The table below lists mean nearest-neighbour distance and density for 15 crystals that contain boron, calculated with PBEsol in VASP.

\begin{tabular}{lrrr}
\hline
crystal & structure & mean nearest-neighbour distance (Å) & density (g/cm³) \\
\hline
B5P3N2 & Imm2 & 1.7087 & 3.193 \\
V2AlB2 & Cmmm & 2.0511 & 4.970 \\
Mo3B & Cmcm & 2.3119 & 9.582 \\
InB2P3 & Cmcm & 1.9881 & 3.408 \\
LiBO2 & I-42d & 1.6025 & 2.879 \\
YFeCoB2 & I-4m2 & 2.1589 & 6.401 \\
Nb3B2 & P4/mbm & 2.2177 & 8.036 \\
Al3B2Sb2As3 & R3m & 2.3507 & 4.489 \\
ScAl3B2N6 & Cm & 1.6761 & 3.163 \\
FeMo2B2 & P4/mbm & 2.1147 & 8.756 \\
AlGa2B3N6 & P31m & 1.6478 & 4.644 \\
Ga5BSb2N4 & P3m1 & 1.9663 & 6.092 \\
YRuB & P-62m & 2.4968 & 7.662 \\
Ca3BN3 & P4/mmm & 1.8954 & 2.865 \\
B5As4N & R3m & 1.9189 & 5.019 \\
\hline
\end{tabular}

Mean nearest-neighbour distance generally follows density: crystals whose density is higher mostly have a larger mean nearest-neighbour distance. Compare FeMo2B2 and Al3B2Sb2As3: FeMo2B2 has the higher density (8.756 g/cm³, 4.489 g/cm³), yet its mean nearest-neighbour distance of 2.1147 Å is smaller than that of Al3B2Sb2As3, 2.3507 Å. YRuB has the largest mean nearest-neighbour distance, 2.4968 Å, and LiBO2 the smallest, 1.6025 Å.